The table lists effective electron mass, effective hole mass, density and volume per atom for 12 crystals that contain selenium. All values were calculated with rev-vdW-DF2 in VASP.

| crystal | electron mass (mₑ) | hole mass (mₑ) | density (g/cm³) | volume per atom (Å³) |
|---|---|---|---|---|
| GeSn3Se4S4 (P1) | 0.219 | 0.464 | 4.2 | 28.464 |
| Bi4Se3SCl4 (Pm) | 0.348 | 2.437 | 6.2 | 27.611 |
| Sn2SeS (Pmn2_1) | 0.169 | 0.245 | 5.6 | 25.931 |
| Sn2Se3S (Pc) | 0.296 | 1.060 | 5.5 | 25.486 |
| PtSn3Se8 (C2/m) | 0.335 | 0.300 | 6.5 | 25.008 |
| WMo3Te7Se (P3m1) | 0.818 | 1.580 | 8.1 | 24.731 |
| Hf4Se7S (P3m1) | 0.431 | 0.256 | 7.3 | 24.478 |
| W2Te3Se (P3m1) | 0.438 | 1.318 | 9.5 | 24.155 |
| Ge7SnSe8 (Cm) | 0.227 | 0.366 | 5.4 | 24.007 |
| As2Se3 (C2/m) | 0.110 | 0.259 | 5.4 | 23.767 |
| Mo4TeSe4S3 (P3m1) | 0.606 | 1.132 | 6.4 | 20.011 |
| Mo2Se3S (Imm2) | 0.593 | 0.940 | 6.4 | 19.842 |

At the top of the density range is W2Te3Se, with 9.5 g/cm³. At the bottom is GeSn3Se4S4, with 4.2 g/cm³. The trend is positive. A larger effective electron mass usually comes with a higher density.

The trend fails for Mo4TeSe4S3 and Hf4Se7S. By effective electron mass, Mo4TeSe4S3 is ahead: 0.606 mₑ against 0.431 mₑ. By density, the result is lower for Mo4TeSe4S3: 6.4 g/cm³ against 7.3 g/cm³. Mean density: 8.0 g/cm³ for the 3 crystals that contain tellurium, 5.8 g/cm³ for all others. These calculations do not show whether all of these crystals can be made. Some exist only on paper.